The values below are calculated with HSE06@PBE in GPAW and cover the band gaps of 15 crystals of four elements. We use crystal structures that were previously relaxed with LDA. The mean atomic mass follows from the formula alone and is not a result of the calculations.

| crystal | structure | mean atomic mass (u) | band gap (eV) |
|---|---|---|---|
| Ge2SnTe2Se | P3m1 | 99.69 | 0.4 |
| Cs2RbTaSe8 | I-42m | 97.00 | 1.7 |
| Al2InSb2As | I-4m2 | 81.20 | 1.1 |
| Os2P2NF | Pc | 79.24 | 1.1 |
| In2Cd3SnO8 | Cm | 58.11 | 1.7 |
| Ca2TaBiO6 | I4/m | 56.61 | 3.6 |
| Li3Hg2SbO6 | C2/m | 53.31 | 2.0 |
| LaLuNb2O8 | C2 | 52.31 | 5.5 |
| Ca4Hf3SnO12 | P-1 | 50.32 | 6.3 |
| K2SnAs2S6 | P-3 | 49.01 | 2.2 |
| Na4Ta3NbO12 | Im-3m | 45.99 | 4.0 |
| Mg4CdHgO6 | P2/m | 42.18 | 2.7 |
| LaYAl2O6 | P-3m1 | 37.78 | 5.3 |
| Al2GaInO6 | R3 | 33.45 | 5.1 |
| Li4Si3GeO10 | P1 | 19.15 | 6.6 |

Li4Si3GeO10 has the largest band gap in the table (6.6 eV), and Ge2SnTe2Se has the smallest band gap (0.4 eV). Crystals with a larger band gap tend to have a lower mean atomic mass, although the trend is not strict.

Compared with Mg4CdHgO6, LaLuNb2O8 has a larger band gap (5.5 eV against 2.7 eV) but a higher mean atomic mass (52.31 u against 42.18 u), contrary to the trend. The comparison of Ca4Hf3SnO12 with Al2GaInO6 yields another exception. Here Ca4Hf3SnO12 shows the larger band gap, 6.3 eV against 5.1 eV, and nonetheless its mean atomic mass is higher, 50.32 u against 33.45 u.